This table gives calculated values of maximum atomic spin moments for 10 crystals of three elements. The calculations were done with PBEsol in FLEUR. The mean atomic mass is fixed by the formula alone, so it does not depend on the calculations.

| crystal | structure | max. spin moment of an atom (μB) | mean atomic mass (u) |
|---|---|---|---|
| CaMnBi2 | P4/nmm | 3.696 | 128.2 |
| TiTaCo2 | P4/mmm | 0.877 | 86.7 |
| CrCuTe2 | P4/mmm | 3.460 | 92.7 |
| CoNi3O4 | P2/m | 2.315 | 37.4 |
| HfCr3N4 | Cmmm | 2.345 | 48.8 |
| Fe2CoNi | Pmma | 2.486 | 57.3 |
| Mn3Zn4Ag | Cmmm | 2.956 | 66.8 |
| Cr3Mo4N7 | C2/m | 2.378 | 45.6 |
| HfVSe4 | Cmmm | 1.240 | 90.9 |
| CoIr3Ru2 | Amm2 | 0.887 | 139.6 |

Of the crystals in the table, CaMnBi2 has the largest maximum atomic spin moment, at 3.696 μB, and TiTaCo2 has the smallest, at 0.877 μB. There is no clear link between the mean atomic mass and the maximum atomic spin moment among these crystals. CrCuTe2 and HfVSe4 have nearly the same mean atomic mass (92.7 u and 90.9 u), but their maximum atomic spin moment differs clearly: 3.460 μB against 1.240 μB. Averaged over the 4 crystals that contain cobalt, the maximum atomic spin moment is 1.641 μB, compared with 2.679 μB for the remaining crystals.